Using UPET with PET-OMat-S, I calculated the elastic constant C11 and longitudinal speed of sound of 12 crystals that contain cadmium, and these are the values. The mean atomic mass is not a calculated result but follows from the formula.

```
crystal,structure,C11 (GPa),longitudinal speed of sound (km/s),mean atomic mass (u)
CdPbTeSe,P3m1,39.2,2.53,131.55
ZnCd2Te3,I-4m2,60.7,3.23,112.17
Cd2Hg2SeS3,P3m1,71.2,3.42,100.14
AlCdSbSe,R3m,76.1,3.93,85.03
CdCuAgSiSe4,I-4,72.0,3.91,78.47
Zn3CdSe4,P-4m2,89.6,4.04,78.05
CdS,wurtzite,77.2,4.08,72.23
MgCdSnS3,P3m1,101.0,4.75,58.60
KNbCdWO6,F-43m,303.8,6.28,52.42
Mg4CdSe3S2,I-4m2,76.0,4.64,51.07
MgCdWGeO6,R3,181.5,5.06,48.92
Mg3Zn2CdS6,P3m1,88.7,5.30,42.37
```

At the top of the range in longitudinal speed of sound is KNbCdWO6 with 6.28 km/s, at the bottom CdPbTeSe with 2.53 km/s. As a tendency, the crystals whose longitudinal speed of sound is higher have a lower mean atomic mass. This does not hold for KNbCdWO6 and MgCdWGeO6. With 6.28 km/s against 5.06 km/s, KNbCdWO6 has the higher longitudinal speed of sound, yet its mean atomic mass is higher: 52.42 u against 48.92 u.